Below, 17 crystals of space group P2/m are listed together with their Young's modulus and minimum optical phonon frequency. All values were obtained from calculations with PBE in VASP 6.6.1.

```
crystal    Young's modulus (GPa)  min. optical phonon at Γ (cm⁻¹)
Al2CuAg                     79.8                               98
AgW3                       196.3                               29
LaLuF6                      80.2                              -54
Zr3GeO8                    244.4                               99
Sc2AlInN4                  294.8                              132
GaInCu2O4                  120.8                               57
TaW3                       329.1                              143
LaSc2AlN4                  222.9                             -165
Si2GeSnO8                  344.4                              148
Ti4Si3Ge                   146.5                               86
CrFeB8                     553.5                              263
AlInCu2O4                  141.5                               58
Sc2AlGaN4                  301.4                              137
RuOsAs4                    272.6                              128
YSc2InN4                   285.0                              109
InCu2BiO4                   76.4                               34
ScAlIn2N4                  268.0                              118
```

The highest minimum optical phonon frequency in the table is found for CrFeB8 (263 cm⁻¹), the lowest for LaSc2AlN4 (-165 cm⁻¹). In most cases, the minimum optical phonon frequency is higher where the Young's modulus is higher. An exception is formed by LaSc2AlN4 and Al2CuAg: LaSc2AlN4 has the higher Young's modulus (222.9 GPa against 79.8 GPa), yet its minimum optical phonon frequency is lower (-165 cm⁻¹ against 98 cm⁻¹). In the table, negative phonon frequencies denote imaginary frequencies, which indicate that the structure is not stable in this form.